Table of shear modulus and volume per atom for crystals of four elements

The table gives calculated values for 9 crystals of four elements. It shows the shear modulus and volume per atom. We used SevenNet-0 in SevenNet for all of them.

<table>
<tr><th>crystal</th><th>structure</th><th>shear modulus (GPa)</th><th>volume per atom (Å³)</th></tr>
<tr><td>Mg2ZrTiO6</td><td>R3</td><td>64.98</td><td>11.20</td></tr>
<tr><td>Hg3TeSeS</td><td>P3m1</td><td>8.51</td><td>31.54</td></tr>
<tr><td>ZrHfSn2O8</td><td>P2_1</td><td>82.38</td><td>12.85</td></tr>
<tr><td>Mg2HgTe2Se</td><td>P3m1</td><td>11.85</td><td>32.74</td></tr>
<tr><td>Co3Ru3WMo</td><td>P-6m2</td><td>41.13</td><td>13.22</td></tr>
<tr><td>Al3BAs2P2</td><td>Pmm2</td><td>35.52</td><td>19.43</td></tr>
<tr><td>Ni3Pd2Ir3Si4</td><td>Pm</td><td>34.28</td><td>13.19</td></tr>
<tr><td>Si6Ge3Sn2C</td><td>Cm</td><td>22.80</td><td>20.93</td></tr>
<tr><td>SrCaPt3O8</td><td>R3m</td><td>38.87</td><td>14.19</td></tr>
</table>

The highest shear modulus belongs to ZrHfSn2O8, with 82.38 GPa. The lowest shear modulus belongs to Hg3TeSeS, with 8.51 GPa. The shear modulus and the volume per atom tend to move in opposite directions. A crystal with a higher shear modulus usually has a smaller volume per atom. SrCaPt3O8 does not fit the trend when compared with Ni3Pd2Ir3Si4. It has the higher shear modulus of the two (38.87 GPa and 34.28 GPa). However, its volume per atom is larger (14.19 Å³ and 13.19 Å³). The 3 crystals that contain oxygen have a mean shear modulus of 62.08 GPa. For the rest, the mean is 25.68 GPa.